Calculated values of surface energy and minimum direct gap are reported here for 15 films that contain hafnium. They were obtained with Quantum ESPRESSO at the PBEsol level.

| crystal | crystal structure | film | surface energy (J/m²) | minimum direct gap (eV) |
|---|---|---|---|---|
| HfSiO4(110) | I4_1/amd | 9.3 Å | 1.4 | 4.54 |
| HfO2(100) | Pca2_1 | 10.5 Å | 1.6 | 4.19 |
| HfTiO4(110) | C2/m | 3.6 Å | 0.7 | 3.91 |
| ZrHfO4(010) | P2_1/m | 7.1 Å | 1.1 | 3.58 |
| MgHf2O5(010) | Cmcm | 10.3 Å | 1.8 | 3.47 |
| HfGeO4(001) | P2/c | 9.9 Å | 1.2 | 2.62 |
| Rb2CaHfSe4(010) | C2/m | 8.1 Å | 0.4 | 2.18 |
| HfSnS4(110) | Imma | 5.1 Å | 0.4 | 1.20 |
| BaHfTe3(100) | Pnma | 8.0 Å | 0.4 | 0.94 |
| ZrHfSe4(100) | I-4m2 | 7.9 Å | 0.4 | 0.72 |
| HfGeTe4(110) | Cmc2_1 | 11.5 Å | 0.6 | 0.63 |
| HfSiC2(11-20) | P6_3mc | 8.4 Å | 1.7 | 0.54 |
| ZrHfC2(10-10) | R-3m | 3.8 Å | 3.0 | 0.49 |
| HfWO4(100) | P2_1 | 9.8 Å | 1.3 | 0.45 |
| Zr2HfS6(0001) | P-3m1 | 8.7 Å | 0.8 | 0.39 |

Within this set, the surface energy shows no systematic dependence on the minimum direct gap.